# Formation energy and lattice parameter a of crystals with the rock-salt structure

Given below are formation energy and lattice parameter a of 7 crystals with the rock-salt structure, as calculated with vdW-DF using SIESTA.

| crystal | formation energy (eV/atom) | a (Å) |
|---|---|---|
| FeSe | 0.18 | 5.35 |
| MgSe | −1.37 | 5.61 |
| ZnO | −1.58 | 4.38 |
| HfN | −1.89 | 4.59 |
| ZrN | −1.96 | 4.65 |
| ScN | −2.22 | 4.56 |
| MgO | −2.95 | 4.31 |

Where the lattice parameter a is larger, the formation energy is usually higher as well. Compare ZrN (lattice parameter a 4.65 Å, formation energy −1.96 eV/atom) with ZnO (lattice parameter a 4.38 Å, formation energy −1.58 eV/atom). ZrN has the larger lattice parameter a, yet the lower formation energy. Of all entries, FeSe has the highest formation energy (0.18 eV/atom) and MgO the lowest (−2.95 eV/atom).